A table of elastic constant C33 and shear modulus for crystals of space group P3m1

In this example, SevenNet 0.13.0 and SevenNet-l3i5 were used to calculate the elastic constant C33 and shear modulus for 7 crystals of space group P3m1, and the results are collected in the table below.

| crystal | C33 (GPa) | shear modulus (GPa) |
|---|---|---|
| CdHgTeS | 62 | 10 |
| Zn6TeS5 | 115 | 22 |
| Al6CoRu3 | 247 | 44 |
| MgCd5Se3S3 | 79 | 15 |
| Zr3VMo2N6 | 576 | 90 |
| Si2Sn3Pb3 | 63 | 9 |
| MgZnCdS3 | 100 | 19 |

One trend stands out: when the shear modulus is higher, the elastic constant C33 is in most cases higher too. Looking closely, CdHgTeS and Si2Sn3Pb3 do not fit the pattern. The shear modulus is 10 GPa for CdHgTeS and 9 GPa for Si2Sn3Pb3, while the elastic constant C33 is 62 GPa for CdHgTeS and 63 GPa for Si2Sn3Pb3, so the elastic constant C33 of CdHgTeS is lower.